Computed distance to the site's neighbours and density of states near the Fermi level of point defects in crystals that contain carbon

This table gives computed distance to the site's neighbours and density of states near the Fermi level for 14 point defects in crystals that contain carbon. The calculations used PBEsol as implemented in the unnamed plane-wave code.

| crystal | crystal structure | defect | mean distance to neighbours (Å) | DOS within 0.4 eV of the Fermi level (states/eV per atom) |
|---|---|---|---|---|
| Si6GeC5 | Pmm2 | 4.17% Ga | 1.9888 | 0.06 |
| Si7Ge2SnC6 | Pm | P-doped, cell of 32 atoms | 1.8876 | 0.13 |
| Si3Ge4C3 | R3m | Sb-doped, cell of 30 atoms | 2.3592 | 0.18 |
| HfC | rock salt | 6.25% F | 2.4293 | 0.20 |
| TaC | rock salt | Sb-doped, cell of 54 atoms | 2.2342 | 0.28 |
| ZrTaC2 | R-3m | 12.5% W | 2.2092 | 0.29 |
| Hf2CO | R-3m | 25% S | 2.4333 | 0.33 |
| Ta4SiC3 | P6_3/mmc | 16.7% As | 2.6416 | 0.36 |
| Nb2AlC | P6_3/mmc | 5.56% Sn | 3.0206 | 0.36 |
| Ti6CN5 | C2/m | 20% O | 2.1731 | 0.40 |
| Ta3SiC2 | P6_3/mmc | 6.25% B | 2.2244 | 0.42 |
| Ti8C5 | R-3m | N-doped, cell of 26 atoms | 2.1276 | 0.47 |
| Mo2C | P-31m | Mn-doped, cell of 27 atoms | 2.0034 | 0.66 |
| Sc2C | CdI2 type | Lu-doped, cell of 27 atoms | 2.3461 | 0.82 |

Knowing the density of states near the Fermi level of a crystal here does not indicate its distance to the site's neighbours in any clear way. At 3.0206 Å, Nb2AlC with 5.56% Sn shows the largest distance to the site's neighbours of the set. P-doped Si7Ge2SnC6 shows the smallest, with 1.8876 Å.